Crystals of space group F-43m that contain silver and their calculated transverse speed of sound and elastic constant C12

The following table contains transverse speed of sound and elastic constant C12 for 7 crystals of space group F-43m that contain silver. The values were calculated with UPET at the PET-MAD-S 1.6 level.

| crystal | transverse speed of sound (km/s) | C12 (GPa) |
|---|---|---|
| TiCu4Ag | 2.73 | 101 |
| Li2AlAg | 2.61 | 40 |
| Cu4AgSn | 2.09 | 91 |
| Al5AgTe8 | 1.92 | 49 |
| LuYAgOs | 1.75 | 77 |
| KAgSnF6 | 1.57 | 28 |
| TlAgGeF6 | 1.38 | 37 |

Where the elastic constant C12 is higher, the transverse speed of sound is, as a rule, higher too. Against this trend, the transverse speed of sound of LuYAgOs (1.75 km/s) is lower than that of Li2AlAg (2.61 km/s), even though the elastic constant C12 of LuYAgOs (77 GPa) is higher than that of Li2AlAg (40 GPa). The highest elastic constant C12 in the table is found for TiCu4Ag (101 GPa), the lowest for KAgSnF6 (28 GPa).